### Elastic constant C44 and bulk modulus of crystals that contain sulfur

For 9 crystals that contain sulfur, the elastic constant C44 and bulk modulus shown below come from calculations with rVV10, run in the unnamed code. Whether all of these crystals can be made is a question such calculations do not answer, and a few exist only on paper.

```json
[
  {"crystal": "SiS2 (P4_2/nmc)", "C44 (GPa)": 10.7, "bulk modulus (GPa)": 37},
  {"crystal": "NiS2 (P6_3mc)", "C44 (GPa)": 7.9, "bulk modulus (GPa)": 57},
  {"crystal": "CSO (R3m)", "C44 (GPa)": 2.6, "bulk modulus (GPa)": 9},
  {"crystal": "CrCo2S4 (P-42m)", "C44 (GPa)": 5.3, "bulk modulus (GPa)": 37},
  {"crystal": "CdGeS2 (P4/mmm)", "C44 (GPa)": 29.1, "bulk modulus (GPa)": 68},
  {"crystal": "WSnSe2S2 (P3m1)", "C44 (GPa)": 11.0, "bulk modulus (GPa)": 42},
  {"crystal": "HfSnSe2S2 (P3m1)", "C44 (GPa)": 8.5, "bulk modulus (GPa)": 36},
  {"crystal": "CrCu2S4 (P-42m)", "C44 (GPa)": 6.6, "bulk modulus (GPa)": 32},
  {"crystal": "Pt4Se3SO4 (P3m1)", "C44 (GPa)": 32.5, "bulk modulus (GPa)": 84}
]
```

Where the bulk modulus is higher, the elastic constant C44 is mostly higher too. The tendency has exceptions, among them NiS2 and SiS2. Although the bulk modulus of NiS2 is higher, at 57 GPa against 37 GPa, its elastic constant C44 is lower: 7.9 GPa against 10.7 GPa. Pt4Se3SO4 tops the list for bulk modulus with 84 GPa, while CSO comes last with 9 GPa.